Calculated density of states near the Fermi level and work function of films with (010) faces

Listed below are 7 films with (010) faces, each with its density of states near the Fermi level and work function as calculated with rev-vdW-DF2 in CP2K. Before these calculations, the structures were relaxed with another method, PBEsol.

```
crystal,crystal structure,film,DOS within 0.2 eV of the Fermi level (states/eV per atom),work function (eV)
Hf2W2N5(010),C2/m,8.5 Å,0.25,3.346
TaNb2C3(010),Immm,6.7 Å,0.41,3.941
HfTiRuN3(010),Imm2,4.1 Å,0.72,3.970
BaScGa8(010),C2/m,9.2 Å,0.34,3.984
GaIn3Te4(010),P-1,20.9 Å,0.35,4.230
CuAuSn2(010),Pnnm,14.6 Å,0.40,4.449
PdSi(010),Pnma,5.2 Å,0.40,4.706
```

In this table the work function and the density of states near the Fermi level show no clear relation. At the top of the range in density of states near the Fermi level stands HfTiRuN3(010) with 0.72 states/eV per atom, while Hf2W2N5(010), with 0.25 states/eV per atom, sits at the bottom. Although TaNb2C3(010) and HfTiRuN3(010) are almost alike in work function, at 3.941 eV and 3.970 eV, their densities of states near the Fermi level of 0.41 states/eV per atom and 0.72 states/eV per atom are clearly apart.